The table below lists the effective electron mass, volume per atom, band gap and effective hole mass of 6 crystals that contain phosphorus. All values were calculated with PBEsol in VASP 6.6.1.

| crystal | electron mass (mₑ) | volume per atom (Å³) | band gap (eV) | hole mass (mₑ) |
|---|---|---|---|---|
| NaP2HO6 (R32) | 0.3 | 7.3 | 1.9 | 2.190 |
| ZnHgPI (Pmm2) | 0.2 | 28.1 | 1.2 | 0.376 |
| AlIn4P5 (Cm) | 0.1 | 24.3 | 1.0 | 0.174 |
| AlGa6As5P2 (R3m) | 0.1 | 22.0 | 0.8 | 0.138 |
| B8P7N (P3m1) | 0.5 | 10.8 | 0.6 | 0.368 |
| Li4Zn4SbP3 (P-43m) | 0.1 | 16.6 | 0.4 | 0.163 |

In this table, a larger band gap mostly comes with a larger effective hole mass. We should read this as a tendency, since not every pair of crystals follows it. AlIn4P5 does not follow this pattern. Its band gap of 1.0 eV is larger than the 0.6 eV of B8P7N, yet its effective hole mass, 0.174 mₑ, is smaller than that of B8P7N (0.368 mₑ). Among these crystals, the band gap is largest for NaP2HO6, where it reaches 1.9 eV. It is smallest for Li4Zn4SbP3, at 0.4 eV.

As a rule, band gaps from PBEsol come out smaller than the measured values.